Films that contain tellurium: electron affinity, ionisation energy, band gap and surface energy

This entry lists 11 films that contain tellurium together with their electron affinity, ionisation energy, band gap and surface energy, which I obtained from PBEsol calculations in VASP.

```
crystal             crystal structure    film  electron affinity (eV)  ionisation energy (eV)  band gap (eV)  surface energy (J/m²)
Cs2Te(010)                       Pnma   8.6 Å                    1.70                     3.1           1.45                  0.209
GeSnTe2(11-20)                   C2/m   8.6 Å                    4.08                     4.4           0.34                  0.310
Ge4SnTe3Se2(010)                   Cm   8.2 Å                    4.13                     4.7           0.54                  0.311
Na2Te(110)               antifluorite  10.2 Å                    2.58                     4.7           2.12                  0.294
Ge2TeS(010)                        Cm   8.0 Å                    4.10                     4.8           0.73                  0.296
Zn2Hg3Te4Se(11-20)                R3m   6.6 Å                    4.03                     5.1           1.09                  0.192
ZnCdHgTe3(11-20)                 P3m1   9.0 Å                    3.97                     5.1           1.16                  0.217
Cd4HgTe5(100)                     I-4  15.4 Å                    4.38                     5.1           0.75                  0.483
Hg2TeSe(11-20)                   P3m1   8.9 Å                    4.47                     5.2           0.76                  0.124
CdHgTeSe(11-20)                  P3m1   8.9 Å                    4.44                     5.4           1.00                  0.174
Zn2TeSe(100)                   Pmn2_1   6.2 Å                    3.50                     5.7           2.16                  0.320
```

- Of all entries, Hg2TeSe(11-20) comes out with the largest electron affinity (4.47 eV), while Cs2Te(010) has the smallest (1.70 eV).
- Where the band gap is larger, the electron affinity tends to be smaller, with some exceptions.
- Compare Hg2TeSe(11-20) with GeSnTe2(11-20): the first has the larger band gap (0.76 eV against 0.34 eV) and still the larger electron affinity (4.47 eV against 4.08 eV).
- CdHgTeSe(11-20) and Ge2TeS(010) are another exception: CdHgTeSe(11-20) has the larger band gap (1.00 eV against 0.73 eV), yet its electron affinity is larger (4.44 eV against 4.10 eV).
- Averaged over the 5 crystals that contain mercury, the electron affinity is 4.26 eV. For the rest it is 3.35 eV.